Below are calculated values for 13 crystals that contain zinc. The table gives the mean nearest-neighbour distance, density and density of states near the Fermi level, computed with PBE in CP2K.

```json
[
  {"crystal": "Ta3Nb3Zn4", "structure": "Amm2", "mean nearest-neighbour distance (Å)": 2.55, "density (g/cm³)": 10.754, "DOS within 0.2 eV of the Fermi level (states/eV per atom)": 0.92},
  {"crystal": "HfZnSb", "structure": "half-Heusler", "mean nearest-neighbour distance (Å)": 2.89, "density (g/cm³)": 8.144, "DOS within 0.2 eV of the Fermi level (states/eV per atom)": 1.27},
  {"crystal": "ZnNi3C", "structure": "Pm-3m", "mean nearest-neighbour distance (Å)": 2.05, "density (g/cm³)": 7.777, "DOS within 0.2 eV of the Fermi level (states/eV per atom)": 0.85},
  {"crystal": "ZrZn3", "structure": "P6_3/mmc", "mean nearest-neighbour distance (Å)": 2.74, "density (g/cm³)": 7.217, "DOS within 0.2 eV of the Fermi level (states/eV per atom)": 0.43},
  {"crystal": "ZnCoTeO", "structure": "R3m", "mean nearest-neighbour distance (Å)": 2.10, "density (g/cm³)": 6.472, "DOS within 0.2 eV of the Fermi level (states/eV per atom)": 0.56},
  {"crystal": "ZnCr4SiC2", "structure": "P-6m2", "mean nearest-neighbour distance (Å)": 2.11, "density (g/cm³)": 6.231, "DOS within 0.2 eV of the Fermi level (states/eV per atom)": 0.69},
  {"crystal": "TiZnSbN", "structure": "P3m1", "mean nearest-neighbour distance (Å)": 2.11, "density (g/cm³)": 5.755, "DOS within 0.2 eV of the Fermi level (states/eV per atom)": 0.57},
  {"crystal": "Zn6SiGeO2", "structure": "Imm2", "mean nearest-neighbour distance (Å)": 2.23, "density (g/cm³)": 5.586, "DOS within 0.2 eV of the Fermi level (states/eV per atom)": 0.22},
  {"crystal": "Ba2ZnGeO5", "structure": "Pmm2", "mean nearest-neighbour distance (Å)": 2.08, "density (g/cm³)": 5.527, "DOS within 0.2 eV of the Fermi level (states/eV per atom)": 0.12},
  {"crystal": "Zn3AsP", "structure": "Cmme", "mean nearest-neighbour distance (Å)": 2.50, "density (g/cm³)": 5.024, "DOS within 0.2 eV of the Fermi level (states/eV per atom)": 0.19},
  {"crystal": "NaZnSn", "structure": "P6_3/mmc", "mean nearest-neighbour distance (Å)": 2.94, "density (g/cm³)": 4.792, "DOS within 0.2 eV of the Fermi level (states/eV per atom)": 0.33},
  {"crystal": "Zn3P2", "structure": "Pn-3m", "mean nearest-neighbour distance (Å)": 2.48, "density (g/cm³)": 4.579, "DOS within 0.2 eV of the Fermi level (states/eV per atom)": 0.13},
  {"crystal": "ZnSiP2", "structure": "P3m1", "mean nearest-neighbour distance (Å)": 2.27, "density (g/cm³)": 3.267, "DOS within 0.2 eV of the Fermi level (states/eV per atom)": 0.18}
]
```

Crystals with a higher density of states near the Fermi level mostly have a higher density as well. An exception to the trend: ZnCr4SiC2 has a higher density of states near the Fermi level than ZrZn3 (0.69 states/eV per atom against 0.43 states/eV per atom), but a lower density (6.231 g/cm³ against 7.217 g/cm³).

NaZnSn and Ba2ZnGeO5 form one more exception. The density of states near the Fermi level is higher for NaZnSn (0.33 states/eV per atom) than for Ba2ZnGeO5 (0.12 states/eV per atom). The density, however, is lower for NaZnSn. It is 4.792 g/cm³, compared with 5.527 g/cm³ for Ba2ZnGeO5. The highest density of states near the Fermi level belongs to HfZnSb, at 1.27 states/eV per atom. The lowest belongs to Ba2ZnGeO5, at 0.12 states/eV per atom. The mean density of states near the Fermi level is 0.17 states/eV per atom for the 3 crystals that contain phosphorus, and 0.60 states/eV per atom for the others.